The following 20 crystals of four elements were calculated with PBEsol. The program was GPAW 26.7.0. The table shows their minimum direct gap and formation energy. One column differs in kind. The mean atomic mass follows from the formula and is not a calculated result.

```
crystal,minimum direct gap (eV),formation energy (eV/atom),mean atomic mass (u)
ZnCu2GeS4 (Pmn2_1),0.541,-0.492,49.17
MgHfTiO5 (C2/m),2.983,-3.165,41.33
RbCaInP2 (P-4m2),0.941,-0.539,60.46
Ca2ScTaO6 (Pmm2),2.945,-3.135,40.21
Ba2NiPtO6 (P3m1),1.083,-1.660,62.44
ZrHf2SiO8 (I-4m2),4.227,-3.189,50.36
CaHfMoO6 (P312),2.795,-2.768,45.61
HfCd2GeO6 (R3),2.107,-2.008,57.19
Zn3HgSeS3 (Pm),0.630,-0.613,71.49
MgScS2I (I-4m2),2.124,-1.411,52.06
Lu2HfSiO7 (Cm),4.460,-3.319,60.77
ZrHf2TiO8 (P1),2.973,-3.426,52.01
ZrGe2SnO6 (Fm-3m),1.597,-1.621,45.12
SiGeP2O (P2_1),1.148,-0.585,35.73
MgZnAl4S8 (F-43m),2.427,-1.159,32.44
BaSrAs2O6 (Cm),1.618,-1.992,47.08
SrTe2C2N2 (C2/c),2.245,-0.102,56.41
Zn2Al3InO8 (Cm),2.155,-2.298,32.47
Ca2ZrSnO6 (Pm),3.058,-2.743,38.61
InAgGe2O6 (R-3),1.069,-1.353,46.39
```

An inverse trend is visible. Crystals with a larger minimum direct gap mostly show a lower formation energy. Not every pair follows this. SrTe2C2N2 has a minimum direct gap of 2.245 eV, and Ba2NiPtO6 one of 1.083 eV. The formation energy of SrTe2C2N2 is higher, however, at −0.102 eV/atom compared with −1.660 eV/atom. The mean minimum direct gap is 3.258 eV among the 6 crystals that contain hafnium. It is 1.684 eV among all other entries. Among these crystals, the minimum direct gap of Lu2HfSiO7 is largest, namely 4.460 eV. That of ZnCu2GeS4 is smallest, namely 0.541 eV.